## Transverse speed of sound and longitudinal speed of sound across crystals of space group Pmc2_1

This memo reports transverse speed of sound and longitudinal speed of sound for 9 crystals of space group Pmc2_1. All values come from PET-OMat-S calculations in UPET 0.3.1.

| crystal | transverse speed of sound (km/s) | longitudinal speed of sound (km/s) |
|---|---|---|
| Ni2SiGe | 2.82 | 5.626 |
| PtIrSi2 | 2.61 | 4.995 |
| Pt2WSi3 | 2.70 | 5.046 |
| NiIrSi2 | 2.93 | 5.559 |
| Co4GeSn | 2.62 | 5.170 |
| VMoGe4 | 3.42 | 5.804 |
| ZnCdSe2 | 1.93 | 3.800 |
| GaIr2Ge | 2.12 | 4.307 |
| Al4FeOs | 3.22 | 5.862 |

VMoGe4 has the highest transverse speed of sound in the table, at 3.42 km/s, and ZnCdSe2 the lowest, at 1.93 km/s. The longitudinal speed of sound and the transverse speed of sound mostly increase together across the table. The trend fails for Ni2SiGe against NiIrSi2: Ni2SiGe leads in longitudinal speed of sound (5.626 km/s against 5.559 km/s), but its transverse speed of sound is lower (2.82 km/s against 2.93 km/s).